The following band gap and formation energy values were obtained from GPAW calculations with PBEsol. The set comprised 8 crystals of space group F-43m that contain nitrogen. The mean atomic mass column was taken from the formula, not from the calculations.

| crystal | mean atomic mass (u) | band gap (eV) | formation energy (eV/atom) |
|---|---|---|---|
| SiGe5N8 | 36 | 1.919 | -0.24 |
| TiSn5N8 | 54 | 1.089 | -0.15 |
| HfSn5N8 | 63 | 0.797 | -0.20 |
| ZrSn5N8 | 57 | 0.755 | -0.20 |
| Zr5SiN8 | 43 | 0.633 | -1.46 |
| GeSn5N8 | 56 | 0.380 | 0.07 |
| BaMgAgN | 71 | 0.000 | 0.41 |
| CsRbW4N12 | 62 | 0.000 | 0.49 |

Replacing one element by the next one down its group did not change the band gap in one direction (TiSn5N8 1.089 eV, ZrSn5N8 0.755 eV, HfSn5N8 0.797 eV). In most cases, the crystals with the higher formation energy showed the smaller band gap. Against the tendency, TiSn5N8 shows a higher formation energy than Zr5SiN8 (-0.15 eV/atom vs. -1.46 eV/atom), while its band gap is larger (1.089 eV vs. 0.633 eV).